The table below lists 17 point defects in crystals that contain tin. For each crystal it gives the distance to the site's neighbours and change in volume per atom. All values were calculated with PET-OMat-S in UPET.

```
crystal    crystal structure                                          defect  mean distance to neighbours (Å)  change in volume (%)
Si6SnC7                  R3m                                        16.7% Ga                           2.0122                  3.08
Cu2ZnSnS4                I-4                      Re-doped, cell of 32 atoms                           2.2593                  2.60
Si5Ge6Sn                  Pm                      Sb-doped, cell of 24 atoms                           2.6304                  2.41
Si3Ge3Sn2               P3m1                                        16.7% As                           2.5008                  1.88
HfGeSn2O8               Immm                      In-doped, cell of 24 atoms                           2.1595                  1.31
Si7Sn                     Cm                                        7.14% Ga                           2.4777                  1.17
Si3SnC4                 P3m1                      Bi-doped, cell of 32 atoms                           2.1926                  0.89
Si4Sn                    R3m                      Al-doped, cell of 40 atoms                           2.4623                  0.70
SnO2                  rutile  6.25% N, +3% biaxial strain in the (001) plane                           2.1331                  0.42
TiSn3O8                 C222                                        16.7% Sb                           2.0425                  0.35
Cd2SnO4                 Imma                      In-doped, cell of 28 atoms                           2.1614                  0.26
Nb2SnC              P6_3/mmc                                         12.5% N                           2.2098                 −0.13
ScSn2               I4_1/amd                                        12.5% Hf                           3.2612                 −0.43
Ca2Sn3Pb3              P-4m2                                           25% Y                           3.4098                 −0.57
Hf2SiSnO8              I-4m2                       B-doped, cell of 48 atoms                           1.5056                 −0.76
Si2Ge2SnC               P3m1   25% B, −2% biaxial strain in the (0001) plane                           1.5674                 −1.70
SiSn                      Cm                                        12.5% Ga                           2.5085                 −3.15
```

Sorting the crystals by change in volume per atom does not sort them by distance to the site's neighbours. No clear link between the two appears here. Which crystal has the largest change in volume per atom? The answer is Si6SnC7 with 16.7% Ga, with 3.08 %. The smallest change in volume per atom is found for SiSn with 12.5% Ga, with −3.15 %.